# Computed Fermi velocity and density of states near the Fermi level across crystals of space group I4/mmm

Using VASP 6.6.1 with AM05, we computed the Fermi velocity and density of states near the Fermi level for a set of 12 crystals of space group I4/mmm, listed in the table that follows. Unlike the other columns, the mean atomic mass is taken straight from the formula.

| crystal | mean Fermi velocity (×10⁵ m/s) | mean atomic mass (u) | DOS within 0.2 eV of the Fermi level (states/eV per atom) |
|---|---|---|---|
| Ta2CuRu | 4.764 | 131.6 | 0.71 |
| Zr2Ag | 4.165 | 96.8 | 0.62 |
| Pd | 4.256 | 106.4 | 1.49 |
| Ni | 3.050 | 58.7 | 1.48 |
| Au2Pd | 9.197 | 166.8 | 0.30 |
| AgAu2 | 11.900 | 167.3 | 0.28 |
| CsO2 | 0.928 | 55.0 | 2.30 |
| AuPd3 | 2.474 | 129.1 | 1.60 |
| Cu2Ir | 3.773 | 106.4 | 0.89 |
| AgSn3 | 10.229 | 116.0 | 0.46 |
| AlRe2 | 4.899 | 133.1 | 0.44 |
| Ag3Au | 12.925 | 130.1 | 0.27 |

Ag3Au stands out with the highest Fermi velocity in the table (12.925 ×10⁵ m/s), and CsO2 has the lowest Fermi velocity (0.928 ×10⁵ m/s). Crystals with a higher Fermi velocity mostly have a lower density of states near the Fermi level, though the trend is not strict. Not every crystal fits, though. Pd has a Fermi velocity of 4.256 ×10⁵ m/s against 3.773 ×10⁵ m/s for Cu2Ir, but its density of states near the Fermi level, at 1.49 states/eV per atom, is higher than the 0.89 states/eV per atom of Cu2Ir.